A table of effective electron mass, volume per atom and formation energy for crystals that contain hafnium

Each of the 6 crystals that contain hafnium in this table has its effective electron mass, volume per atom and formation energy from a PBEsol calculation run in Quantum ESPRESSO 7.5. Not all of these crystals are known to be makeable. Calculations like these cannot settle that, and some of the crystals exist only on paper.

| crystal | structure | electron mass (mₑ) | volume per atom (Å³) | formation energy (eV/atom) |
|---|---|---|---|---|
| HfSi2N4 | R3m | 0.320 | 10.0 | -1.114 |
| MgHf2O5 | Cmcm | 0.477 | 13.2 | -3.400 |
| Mg2HfTiO6 | I4mm | 0.480 | 13.1 | -2.861 |
| Sr3Hf2O7 | I4/mmm | 0.495 | 14.5 | -3.344 |
| HfSi4GeN8 | P1 | 0.626 | 10.6 | -0.975 |
| KLaHfTiO6 | Pmm2 | 1.075 | 12.9 | -3.264 |

In most rows, formation energy and volume per atom pull in opposite directions: a higher formation energy usually comes with a smaller volume per atom. Mg2HfTiO6 and KLaHfTiO6 do not fit the pattern. The formation energy of Mg2HfTiO6, -2.861 eV/atom, is higher than that of KLaHfTiO6, -3.264 eV/atom, but its volume per atom is larger: 13.1 Å³ versus 12.9 Å³. MgHf2O5 has the lowest formation energy in the set, -3.400 eV/atom, while that of HfSi4GeN8 is the highest, at -0.975 eV/atom.